**Values of formation energy and Poisson's ratio for crystals that contain phosphorus**

The table below lists the formation energy and Poisson's ratio of 13 crystals that contain phosphorus, calculated with PBEsol in the unnamed code.

```
crystal            formation energy (eV/atom)  Poisson's ratio
Na2Ag7P3 (C2/m)                         0.104            0.342
HgP4 (P2_1/c)                           0.028            0.308
In5AsP3N (R3m)                         −0.045            0.317
ZnSnAsP (R3m)                          −0.139            0.278
In6SbAs4P (Cm)                         −0.157            0.301
ZnGeP2 (I-42d)                         −0.214            0.245
GaB5P6 (P31m)                          −0.331            0.166
Ga3P2N (Cmc2_1)                        −0.377            0.257
Al5SbAs2P2 (Imm2)                      −0.398            0.275
NaMnP (P4/nmm)                         −0.461            0.217
Ru3OsP8 (C2/m)                         −0.681            0.212
Ba3Na3Bi2P (P-6)                       −0.785            0.225
YSc2InP4 (I4/mmm)                      −1.081            0.272
```

- In most cases, a crystal with a higher Poisson's ratio than another also has the higher formation energy of the two.
- Against this tendency, the formation energy of YSc2InP4 is lower than that of GaB5P6, −1.081 eV/atom as opposed to −0.331 eV/atom, even though YSc2InP4 has the higher Poisson's ratio of the two (0.272 as opposed to 0.166).
- A further exception is Al5SbAs2P2, whose Poisson's ratio of 0.275 is higher than the 0.245 of ZnGeP2, yet whose formation energy of −0.398 eV/atom is lower than that of ZnGeP2 (−0.214 eV/atom).
- At 0.104 eV/atom, Na2Ag7P3 has the highest formation energy in the table, and YSc2InP4, at −1.081 eV/atom, has the lowest.